Mean nearest-neighbour distance, band gap and density of crystals of space group P1 that contain phosphorus

The table lists the mean nearest-neighbour distance, band gap and density of 8 crystals of space group P1 that contain phosphorus. All values were calculated with PBEsol in the unnamed plane-wave code. One should expect PBEsol to give band gaps somewhat below the measured values.

```
crystal	mean nearest-neighbour distance (Å)	band gap (eV)	density (g/cm³)
Al4Ga2Sb3AsP2	2.445	0.86	4.195
AlGaIn4As4P2	2.457	0.35	5.021
AlGaIn2AsP3	2.421	0.88	4.394
PtSn3P2	2.498	0.00	7.517
Cd2SiGeAs3P	2.381	0.44	5.123
Ga6In6Sb9As2P	2.580	0.00	5.559
Mg2GeSnAs3P	2.450	0.80	4.061
Al2In4SbAs4P	2.496	0.27	5.000
```

As a rule, a larger mean nearest-neighbour distance goes with a smaller band gap in this table. Compare Al4Ga2Sb3AsP2 with Cd2SiGeAs3P. The mean nearest-neighbour distance is larger for Al4Ga2Sb3AsP2 (2.445 Å against 2.381 Å). The band gap is larger for Al4Ga2Sb3AsP2 (0.86 eV against 0.44 eV). This runs against the tendency. AlGaIn4As4P2 and Mg2GeSnAs3P have nearly the same mean nearest-neighbour distance, 2.457 Å and 2.450 Å. Their band gap differs clearly, with 0.35 eV against 0.80 eV. Among these crystals, the mean nearest-neighbour distance is largest for Ga6In6Sb9As2P (2.580 Å). It is smallest for Cd2SiGeAs3P (2.381 Å).